## Table of linear thermal expansion coefficient at 300 K and shear modulus for a set of crystals of two elements

For 13 crystals of two elements, the linear thermal expansion coefficient at 300 K and shear modulus have been calculated with r2SCAN, using VASP 6.6.1. The results are collected in the table below.

```
crystal               linear thermal expansion at 300 K (×10⁻⁶/K)  shear modulus (GPa)
Os7Re (P-6m2)                                                   5               276.74
GeC (zinc blende)                                               3               159.13
MoP (Pnma)                                                      7               120.03
Si7C (Amm2)                                                     3                75.87
Si7Ge (Amm2)                                                    3                68.01
La2O3 (R-3c)                                                    7                41.91
Si3Sn (Fmm2)                                                    3                40.38
YAl (CsCl type)                                                12                39.29
Al2Pd (antifluorite)                                           10                38.46
CaH2 (Pnma)                                                    15                35.33
CdF2 (fluorite)                                                16                35.12
Mg2Ge (Pnma)                                                   19                29.37
CaCl2 (Pnnm)                                                   19                13.61
```

A larger linear thermal expansion coefficient at 300 K is, for the most part, accompanied by a lower shear modulus. This does not hold for MoP and Si3Sn. The linear thermal expansion coefficient at 300 K is 7 ×10⁻⁶/K for MoP and 3 ×10⁻⁶/K for Si3Sn, while the shear modulus is 120.03 GPa and 40.38 GPa, so the shear modulus of MoP is higher. For the 3 entries that contain silicon, the mean linear thermal expansion coefficient at 300 K amounts to 3 ×10⁻⁶/K, as against 11 ×10⁻⁶/K for the remainder.